## Shear modulus, bulk modulus, elastic constant C44 and minimum optical phonon frequency of crystals of three elements

For 12 crystals of three elements, the shear modulus, bulk modulus, elastic constant C44 and minimum optical phonon frequency were calculated with SevenNet-l3i5 using SevenNet, and the results are given below.

| crystal | shear modulus (GPa) | bulk modulus (GPa) | C44 (GPa) | min. optical phonon at Γ (cm⁻¹) |
|---|---|---|---|---|
| GaIn3N4 (P-43m) | 56.30 | 137.6 | 84.0 | 117 |
| SrCa2P2 (P-3m1) | 21.52 | 38.9 | 30.9 | 99 |
| AlNiAg (R3m) | 26.80 | 121.4 | 34.8 | 76 |
| Ti4AlN5 (R-3m) | 142.55 | 284.4 | 140.5 | 117 |
| Hf4VC5 (R-3m) | 166.92 | 246.7 | 180.8 | 79 |
| Ge2SnPb (R3m) | 11.46 | 48.2 | 10.1 | 32 |
| CuPtSb (half-Heusler) | 3.94 | 126.4 | 9.0 | 110 |
| InAg3Au (R3m) | 7.63 | 77.2 | 7.7 | 23 |
| Ge2SnS3 (P-3m1) | 28.98 | 58.8 | 44.5 | -109 |
| Hf2CuPt (P4/mmm) | 31.28 | 150.5 | 46.4 | 67 |
| Zr4SiO10 (R-3m) | 53.50 | 234.7 | 142.6 | -426 |
| Zn5TeS4 (I-4m2) | 23.82 | 64.0 | 31.9 | 44 |

A tendency is seen for the bulk modulus to be higher where the elastic constant C44 is higher. One deviation is found for Ge2SnS3 and CuPtSb. The elastic constant C44 is 44.5 GPa for Ge2SnS3 and 9.0 GPa for CuPtSb, while the bulk modulus is 58.8 GPa and 126.4 GPa, so the bulk modulus of Ge2SnS3 is lower despite its higher elastic constant C44. Another exception is given by SrCa2P2 and InAg3Au. Although the elastic constant C44 of SrCa2P2 is higher than that of InAg3Au (30.9 GPa against 7.7 GPa), the bulk modulus of SrCa2P2 is lower (38.9 GPa against 77.2 GPa). At the upper end of the range of bulk modulus lies Ti4AlN5 with 284.4 GPa. At the lower end lies SrCa2P2 with 38.9 GPa.

The phonon frequencies are tabulated with imaginary values written as negative numbers. Any negative value therefore marks the structure as unstable in this form.